The following table gathers 17 crystals of space group Pnma, together with their mean nearest-neighbour distance and band gap as calculated at the PBE+D3(BJ) level in VASP.

| crystal | mean nearest-neighbour distance (Å) | band gap (eV) |
|---|---|---|
| MnO2 | 1.8963 | 0.7 |
| Bi2Te3 | 3.0089 | 0.3 |
| BiSbSe3 | 2.7417 | 0.7 |
| GeF2 | 1.9031 | 4.2 |
| SbSeBr | 2.7626 | 1.2 |
| SbAsSe3 | 2.5739 | 0.4 |
| CuSbS2 | 2.3287 | 0.7 |
| AsPO4 | 1.5939 | 4.6 |
| BiSbS3 | 2.6043 | 1.0 |
| CuSbSe2 | 2.4507 | 0.4 |
| IrS2 | 2.3244 | 0.5 |
| CuSbTe2 | 2.6195 | 0.2 |
| SbSCl | 2.6133 | 1.5 |
| CuPS2 | 2.1658 | 0.2 |
| Bi2Se3 | 2.8126 | 0.9 |
| BaCl2 | 3.1207 | 5.0 |
| BiSCl | 2.7296 | 1.8 |

In CuSbS2 0.7 eV, CuSbSe2 0.4 eV, CuSbTe2 0.2 eV, where only one element changes down a group of the periodic table, each step brings a lower band gap. A plot of the band gap against the mean nearest-neighbour distance would show the points scattered without a clear trend. In mean nearest-neighbour distance, MnO2 and GeF2 hardly differ (1.8963 Å against 1.9031 Å). In band gap, however, they do: 0.7 eV for MnO2, 4.2 eV for GeF2. Averaged over the 3 crystals that contain chlorine, the band gap comes to 2.8 eV, compared with 1.1 eV for the rest of the table.